Calculated effective electron mass and band gap for crystals of space group Cm that contain oxygen

What you see in the table are the effective electron mass and band gap of 9 crystals of space group Cm that contain oxygen, calculated with PBE using CP2K. The crystal structures were relaxed beforehand with r2SCAN, and these calculations start from those structures. Keep in mind that the mean atomic mass comes from the formula, not from the calculations.

<table>
<tr><th>crystal</th><th>electron mass (mₑ)</th><th>mean atomic mass (u)</th><th>band gap (eV)</th></tr>
<tr><td>Zr3Hf3N4O6</td><td>1.05</td><td>60</td><td>2.8</td></tr>
<tr><td>Y2HfSiO7</td><td>0.49</td><td>45</td><td>4.7</td></tr>
<tr><td>Y2TiSiO7</td><td>2.81</td><td>33</td><td>4.3</td></tr>
<tr><td>Y2ZrSiO7</td><td>0.51</td><td>37</td><td>4.7</td></tr>
<tr><td>Mg2Zn3CdO6</td><td>0.20</td><td>38</td><td>1.0</td></tr>
<tr><td>In2SiGeO7</td><td>0.30</td><td>40</td><td>2.5</td></tr>
<tr><td>Hf2Sn2S5O3</td><td>0.29</td><td>67</td><td>0.4</td></tr>
<tr><td>MgSiO3</td><td>0.44</td><td>20</td><td>1.5</td></tr>
<tr><td>ScAlGa2O6</td><td>0.35</td><td>31</td><td>3.1</td></tr>
</table>

The band gap and the effective electron mass mostly go up together here. Where the band gap is larger, the effective electron mass is usually larger too. Not every pair fits. For Y2HfSiO7 the band gap is 4.7 eV and for Zr3Hf3N4O6 it is 2.8 eV, so Y2HfSiO7 is ahead there. Its effective electron mass, however, is smaller: 0.49 mₑ for Y2HfSiO7, 1.05 mₑ for Zr3Hf3N4O6.

The effective electron mass is largest for Y2TiSiO7 (2.81 mₑ) and smallest for Mg2Zn3CdO6 (0.20 mₑ). A quick split helps here: the 3 crystals that contain yttrium come to 1.27 mₑ in mean effective electron mass, the others to 0.44 mₑ.